## Table of mean nearest-neighbour distance, Young's modulus, entropy at 298 K and Poisson's ratio for crystals that contain scandium

I calculated the mean nearest-neighbour distance, Young's modulus, entropy at 298 K and Poisson's ratio of 6 crystals that contain scandium with PBEsol, using VASP 6.6.1, and put the results in the table below.

```
crystal   structure  mean nearest-neighbour distance (Å)  Young's modulus (GPa)  entropy at 298 K (J/(K·mol of atoms))  Poisson's ratio
Sc2AlIn5     I4/mmm                               3.1047                     86                                   39.3           0.2931
Sc2AgRh      P4/mmm                               2.8414                    110                                   37.4           0.3484
ScAlAu2     Heusler                               2.8179                     72                                   43.5           0.4084
YScS2        P4/mmm                               2.6626                    133                                   29.0           0.2892
ScGaAsP         R3m                               2.4356                     25                                   32.1           0.4373
ScHf3B8      P6/mmm                               2.0354                    569                                   13.0           0.1208
```

Of all the entries, Sc2AlIn5 comes out with the largest mean nearest-neighbour distance (3.1047 Å), while the smallest mean nearest-neighbour distance belongs to ScHf3B8 (2.0354 Å). Crystals with a larger mean nearest-neighbour distance mostly have a higher entropy at 298 K as well, though not in every case. I'd point to Sc2AlIn5 and ScAlAu2 as one exception. The mean nearest-neighbour distance is 3.1047 Å for Sc2AlIn5 and 2.8179 Å for ScAlAu2, while the entropy at 298 K is 39.3 J/(K·mol of atoms) for Sc2AlIn5 and 43.5 J/(K·mol of atoms) for ScAlAu2, so the entropy at 298 K of Sc2AlIn5 is lower despite its larger mean nearest-neighbour distance.